The values in the following table are band gap and electron affinity for 6 films that contain nitrogen, all computed with MS2 in VASP. The structures used here come from earlier relaxations with PBEsol.

```
crystal          crystal structure   film  band gap (eV)  electron affinity (eV)
BN(110)                zinc blende  3.8 Å          0.897                     5.5
BC2N(110)                   P222_1  7.7 Å          0.890                     4.4
ScAlN2(10-10)                 R-3m  5.3 Å          0.464                     4.0
Si3N4(0001)                 P6_3/m  7.3 Å          2.185                     3.7
Al2GaP2N(11-20)               P3m1  3.6 Å          2.169                     3.7
AlBN2(11-20)                  P3m1  8.6 Å          2.921                     2.3
```

AlBN2(11-20) has the largest band gap here, at 2.921 eV, and ScAlN2(10-10) the smallest, at 0.464 eV. Broadly, a larger band gap comes with a smaller electron affinity in this table, although the pattern is not strict. BN(110) and ScAlN2(10-10) go against this tendency. BN(110) has the larger band gap (0.897 eV against 0.464 eV), yet its electron affinity is larger (5.5 eV against 4.0 eV).